For 8 crystals that contain silicon, the density of states near the Fermi level, band gap and mean nearest-neighbour distance were calculated with r2SCAN+D4 using VASP. The results are collected in the following table. Unlike the other columns, the mean atomic mass is not obtained from the calculations but from the composition.

```
crystal     structure  mean atomic mass (u)  DOS within 0.2 eV of the Fermi level (states/eV per atom)  band gap (eV)  mean nearest-neighbour distance (Å)
SiC         rock salt                  20.0                                                      0.090           0.00                                 2.01
SrZnSi       P6_3/mmc                  60.4                                                      0.175           0.00                                 2.75
SiC              Pmma                  20.0                                                      0.187           0.00                                 1.76
Zn2Si    antifluorite                  52.9                                                      0.188           0.00                                 2.52
BaZnSi       P6_3/mmc                  76.9                                                      0.226           0.00                                 2.84
SiC           WC type                  20.0                                                      0.262           0.00                                 2.08
SiTe2       CdI2 type                  94.4                                                      0.421           0.00                                 2.71
LaZnSi       P6_3/mmc                  77.5                                                      0.632           0.00                                 2.70
```

BaZnSi shows the largest mean nearest-neighbour distance, 2.84 Å, whereas SiC (Pmma) shows the smallest, 1.76 Å. In most cases, a crystal with a larger mean nearest-neighbour distance also has a higher mean atomic mass.

Comparing SrZnSi with LaZnSi gives a counterexample. The mean nearest-neighbour distance is larger for SrZnSi (2.75 Å against 2.70 Å), while the mean atomic mass is lower (60.4 u against 77.5 u). With values of 2.75 Å and 2.71 Å, SrZnSi and SiTe2 hardly differ in mean nearest-neighbour distance. Their mean atomic mass, however, is 60.4 u and 94.4 u respectively.